Summary of electron affinity, effective hole mass and effective electron mass for single layers

Listed below are 6 single layers together with their electron affinity, effective hole mass and effective electron mass. These values were obtained from PBE calculations in GPAW. Structural relaxation was carried out in advance with r2SCAN, not with the method used for the values reported here.

```
crystal    electron affinity (eV)  hole mass (mₑ)  electron mass (mₑ)
ZrSn2S6                      5.66            0.34                0.68
ZrSn2Se5S                    5.46            0.32                0.52
VReS4                        4.54            3.03                0.52
VReSe4                       4.19            1.49                0.60
VReTe4                       4.18            1.15                0.80
Sn2TeSe                      3.56            0.12                0.12
```

At 5.66 eV, the electron affinity of ZrSn2S6 is the largest in this set. That of Sn2TeSe, at 3.56 eV, is the smallest. Within this set of crystals, the effective electron mass shows no evident dependence on the electron affinity. Separating the 3 crystals that contain sulfur from the rest gives mean electron affinities of 5.22 eV and 3.98 eV, respectively.